Crystals that contain germanium: band gaps

Using FLEUR with LDA (VWN), the band gaps were calculated for 8 crystals that contain germanium. The table shows the results. Before these calculations, the structures had been relaxed with another method, r2SCAN+rVV10. Mean atomic masses come straight from the formula, not from the calculations.

<table>
<tr><th>crystal</th><th>band gap (eV)</th><th>mean atomic mass (u)</th></tr>
<tr><td>Ge2Sb2Te5 (P-3m1)</td><td>0.3</td><td>114</td></tr>
<tr><td>PdGeTe3 (C2/m)</td><td>0.0</td><td>112</td></tr>
<tr><td>HgGeS (P3m1)</td><td>0.5</td><td>102</td></tr>
<tr><td>GeTe (P3m1)</td><td>0.0</td><td>100</td></tr>
<tr><td>Ge2P2Te5 (P-3m1)</td><td>0.2</td><td>94</td></tr>
<tr><td>GeSe (P3m1)</td><td>0.0</td><td>76</td></tr>
<tr><td>PdGeS3 (C2/m)</td><td>1.0</td><td>55</td></tr>
<tr><td>GeS (rock salt)</td><td>0.0</td><td>52</td></tr>
</table>

No clear connection between mean atomic mass and band gap appears among the crystals listed. A mean band gap of 0.5 eV is found for the 3 crystals that contain sulfur, and one of 0.1 eV for the others. Although HgGeS and GeTe match closely in mean atomic mass, at 102 u and 100 u, their band gap is clearly different, 0.5 eV against 0.0 eV.